**Crystals that contain oxygen: Fermi velocity and formation energy**

We calculate the Fermi velocity and formation energy of 19 crystals that contain oxygen with PBEsol, running VASP 6.6.1, and collect the results in this table.

```
crystal  structure  mean Fermi velocity (×10⁵ m/s)  formation energy (eV/atom)
AlCuO2        P3m1                            1.13                     -1.6859
LiVSO         P3m1                            2.47                     -1.5997
VGaO2         R-3m                            3.11                     -1.8326
LaO      rock salt                            7.19                     -2.9927
TiTeO         P3m1                            1.97                     -1.7517
TcO2      fluorite                            1.82                     -1.2833
ZrO      rock salt                            8.01                     -2.4746
IrO2      fluorite                            4.67                     -0.5088
NbInO2        R-3m                            5.12                     -1.7308
ScNbO2        R-3m                            5.76                     -2.3428
CuO      rock salt                            4.72                     -0.5104
LiBTeO        Pmm2                            8.22                     -0.7317
NbAlO2        R-3m                            3.00                     -1.8483
TiSnO         P3m1                            4.01                     -1.5685
Tl2CO         P3m1                            4.70                      0.5218
MgMnO2      P4/mmm                            3.29                     -1.8112
ZnFeO2      P4/mmm                            2.12                     -1.0766
Cu2SeO        R-3m                            5.44                     -0.2513
LiCdO2        R-3m                            1.98                     -1.0857
```

LiBTeO has the highest Fermi velocity in the table, at 8.22 ×10⁵ m/s, and AlCuO2 has the lowest, at 1.13 ×10⁵ m/s. We see no clear link between the Fermi velocity and the formation energy across this table.